The table lists the minimum direct gaps of 14 crystals of two elements, calculated with PBE in GPAW. These calculations used structures relaxed in advance with rev-vdW-DF2. Values of the mean atomic mass were not calculated but follow from the composition stated in the formula.

<table>
<tr><th>crystal</th><th>structure</th><th>minimum direct gap (eV)</th><th>mean atomic mass (u)</th></tr>
<tr><td>TlI</td><td>Cmcm</td><td>2.043</td><td>165.64</td></tr>
<tr><td>SnTe</td><td>P6_3/mmc</td><td>0.464</td><td>123.16</td></tr>
<tr><td>PbBr2</td><td>Cmce</td><td>2.528</td><td>122.34</td></tr>
<tr><td>PbBr2</td><td>R-3m</td><td>2.509</td><td>122.34</td></tr>
<tr><td>InI</td><td>Cmcm</td><td>1.230</td><td>120.86</td></tr>
<tr><td>PbO</td><td>Pmn2_1</td><td>1.803</td><td>111.60</td></tr>
<tr><td>GeI2</td><td>CdI2 type</td><td>1.971</td><td>108.81</td></tr>
<tr><td>ZnI2</td><td>R-3m</td><td>1.864</td><td>106.39</td></tr>
<tr><td>GaTe</td><td>P-6m2</td><td>0.443</td><td>98.66</td></tr>
<tr><td>PbCl2</td><td>Cmce</td><td>3.084</td><td>92.70</td></tr>
<tr><td>Pb2O3</td><td>Cmcm</td><td>1.033</td><td>92.48</td></tr>
<tr><td>GaN</td><td>P6_3/mmc</td><td>1.810</td><td>41.87</td></tr>
<tr><td>Ge2O3</td><td>Cmcm</td><td>2.365</td><td>38.65</td></tr>
<tr><td>MoO3</td><td>P2_1/c</td><td>1.389</td><td>35.99</td></tr>
</table>

The largest and smallest values of the minimum direct gap are those of PbCl2 (3.084 eV) and GaTe (0.443 eV). No clear relation between the minimum direct gap and the mean atomic mass is apparent in the table. The minimum direct gap of PbO (1.803 eV) is close to that of GaN (1.810 eV). Their mean atomic mass, however, differs clearly, at 111.60 u and 41.87 u.